Computed density of states near the Fermi level and Fermi velocity of selected crystals that contain indium

The table below lists the density of states near the Fermi level and Fermi velocity of 9 crystals that contain indium, as calculated with WC in Elk. The crystal structures had been relaxed with PBEsol before these calculations were performed. The mean atomic mass in the table is not a result of the calculations but follows directly from the chemical formula.

```
crystal            mean atomic mass (u)  DOS within 0.2 eV of the Fermi level (states/eV per atom)  mean Fermi velocity (×10⁵ m/s)
In2Cu (CdI2 type)                  97.7                                                      0.330                            11.1
InCu (R-3m)                        89.2                                                      0.407                            10.9
LiGaInPt (F-43m)                   96.6                                                      0.229                            10.9
InCuSn (I4mm)                      99.0                                                      0.419                            10.7
InSn3 (Fm-3m)                     117.7                                                      0.580                            10.7
In2SbP (R-3m)                      95.6                                                      0.469                             8.1
InW3 (Fm-3m)                      166.6                                                      0.786                             4.1
InMo3 (Fm-3m)                     100.7                                                      0.808                             3.8
LaIn (CsCl type)                  126.9                                                      0.602                             3.3
```

Crystals with a higher density of states near the Fermi level tend, on the whole, to have a lower Fermi velocity. The tendency does not hold for In2Cu and LiGaInPt. With a density of states near the Fermi level of 0.330 states/eV per atom, In2Cu exceeds LiGaInPt (0.229 states/eV per atom) in this respect, but its Fermi velocity of 11.1 ×10⁵ m/s is higher than that of LiGaInPt, which is 10.9 ×10⁵ m/s.

Separating the 3 crystals that contain copper from the others gives mean Fermi velocity values of 10.9 ×10⁵ m/s and 6.8 ×10⁵ m/s respectively. At the upper end of the Fermi velocity values stands In2Cu, with 11.1 ×10⁵ m/s. At the lower end stands LaIn, with 3.3 ×10⁵ m/s.